Using the unnamed code with r2SCAN, we computed the mean nearest-neighbour distance, band gap and electron affinity of 10 films with (10-11) faces that contain oxygen. The results are listed in the table.

```
crystal             crystal structure                     film  mean nearest-neighbour distance (Å)  band gap (eV)  electron affinity (eV)
GeO2(10-11)                    P3_121                   10.3 Å                                1.707          1.381                    6.43
CoAs2O6(10-11)                  P-31m                    9.1 Å                                1.817          1.508                    5.20
Ag6TeO6(10-11)                    R-3                   10.0 Å                                2.057          0.452                    5.13
ZnGeO3(10-11)                     R-3                    8.2 Å                                1.815          2.388                    5.04
Zr2Ge4SO11(10-11)                   –   12 Å, S at the surface                                1.891          2.934                    3.77
Zr2Ge4SeO11(10-11)                  –  12 Å, Se at the surface                                1.898          2.678                    3.71
ZrGe2O6(10-11)                      –   12 Å, O at the surface                                1.869          3.752                    3.63
MgGeO3(10-11)                     R-3                   16.4 Å                                1.869          3.239                    2.94
SrTa2O6(10-11)                  P-31m                   10.4 Å                                1.968          4.850                    2.58
Sc2O3(10-11)                    P-3m1                   10.3 Å                                1.983          1.849                    1.74
```

The electron affinity ranged from 1.74 eV for Sc2O3(10-11) to 6.43 eV for GeO2(10-11). I found that a larger electron affinity usually went together with a smaller band gap. Zr2Ge4SO11(10-11) and Sc2O3(10-11) went against this. With 3.77 eV, Zr2Ge4SO11(10-11) had a larger electron affinity than Sc2O3(10-11), which had 1.74 eV. Even so, the band gap of Zr2Ge4SO11(10-11), 2.934 eV, was larger than that of Sc2O3(10-11), 1.849 eV. For Ag6TeO6(10-11) and ZnGeO3(10-11), the electron affinity was nearly equal, 5.13 eV against 5.04 eV, yet the band gap differed clearly, 0.452 eV against 2.388 eV.